### Computed maximum atomic spin moment and maximum gap near the Fermi level for a set of point defects in crystals that contain oxygen

The following values of maximum atomic spin moment and maximum gap near the Fermi level for 9 point defects in crystals that contain oxygen are calculated, not measured. The calculations used mBEEF as implemented in VASP 6.6.1. Before these calculations, the structures had been relaxed using HSE06.

| crystal | crystal structure | defect | max. spin moment of an atom (μB) | max. gap near the Fermi level (eV) |
|---|---|---|---|---|
| SrLu2O4 | Cmcm | In-doped, cell of 28 atoms | 0.4 | 1.603 |
| Nb2O5 | C2/c | Zr-doped, cell of 28 atoms | 0.6 | 2.394 |
| Si2N2O | Cmc2_1 | Cd-doped, cell of 40 atoms | 0.5 | 4.519 |
| BiFeO3 | R3c | Rh-doped, cell of 40 atoms | 4.0 | 1.527 |
| Al2O3 | R-3c | Ag-doped, cell of 70 atoms | 0.8 | 4.732 |
| LuVO4 | I4_1/amd | 4.17% P | 0.4 | 0.802 |
| Na3InP2O8 | C2/m | Sn-doped, cell of 56 atoms | 0.7 | 2.752 |
| GeO2 | P3_121 | Fe-doped, cell of 27 atoms | 3.2 | 1.142 |
| MgVO3 | Cmcm | S-doped, cell of 40 atoms | 1.2 | 1.249 |

The maximum gap near the Fermi level and the maximum atomic spin moment do not appear to be related in any consistent way here. Ag-doped Al2O3 has the largest maximum gap near the Fermi level in the table, at 4.732 eV, while LuVO4 with 4.17% P has the smallest, at 0.802 eV.